Calculated density and volume per atom of crystals that contain antimony

We computed the density and volume per atom of 16 crystals that contain antimony with RPBE in SIESTA 5.4.2. The values are listed below. Unlike the other columns, the mean atomic mass does not come from the calculations but simply from the formula.

| crystal | mean atomic mass (u) | density (g/cm³) | volume per atom (Å³) |
|---|---|---|---|
| Ba3InCdSb4 (Cm) | 125.1 | 5.5 | 37.630 |
| GaIn2Sb3 (P3m1) | 110.8 | 5.1 | 36.034 |
| In3Sb2P (I-4m2) | 103.2 | 5.0 | 34.431 |
| Ga6InSb7 (R3m) | 99.0 | 5.0 | 32.582 |
| In2SbP (P3m1) | 95.6 | 4.9 | 32.703 |
| Pb2BiSbS6 (C2/m) | 93.8 | 5.6 | 27.756 |
| AlGa3Sb4 (R3m) | 90.4 | 4.8 | 31.396 |
| YNiSb (half-Heusler) | 89.8 | 6.9 | 21.746 |
| AlInSbAs (Pmm2) | 84.6 | 4.6 | 30.808 |
| AlGa5Sb5N (Cm) | 83.2 | 5.0 | 27.866 |
| AlInSbP (Pmm2) | 73.6 | 4.2 | 28.910 |
| Ga3SbAsP (P3m1) | 72.8 | 4.6 | 26.046 |
| AlInSbN (Pmm2) | 69.4 | 5.2 | 21.957 |
| Al3Sb2P (I-4m2) | 59.2 | 3.6 | 27.447 |
| Al2SbP (R-3m) | 51.7 | 4.2 | 20.311 |
| K2NbSbO6 (Fm-3m) | 38.9 | 4.8 | 13.500 |

Among the crystals in the table, Ba3InCdSb4 has the largest volume per atom (37.630 Å³) and K2NbSbO6 has the smallest volume per atom (13.500 Å³). In most cases, a higher mean atomic mass goes together with a larger volume per atom. Pb2BiSbS6 is an exception to this trend: its mean atomic mass is higher than that of AlInSbAs (93.8 u against 84.6 u), yet its volume per atom is smaller (27.756 Å³ against 30.808 Å³). The tendency is broken again by YNiSb and AlInSbP. For YNiSb we find a higher mean atomic mass than for AlInSbP, namely 89.8 u against 73.6 u, and yet a volume per atom of 21.746 Å³, which is smaller than the 28.910 Å³ found for AlInSbP. The 8 crystals that contain indium have a mean volume per atom of 31.882 Å³, compared with 24.508 Å³ for the remaining crystals.

RPBE usually gives volumes slightly larger than measured ones, and so densities that are slightly too low. It should be kept in mind that such calculations cannot tell whether every one of these crystals can actually be made. Some are known only on paper.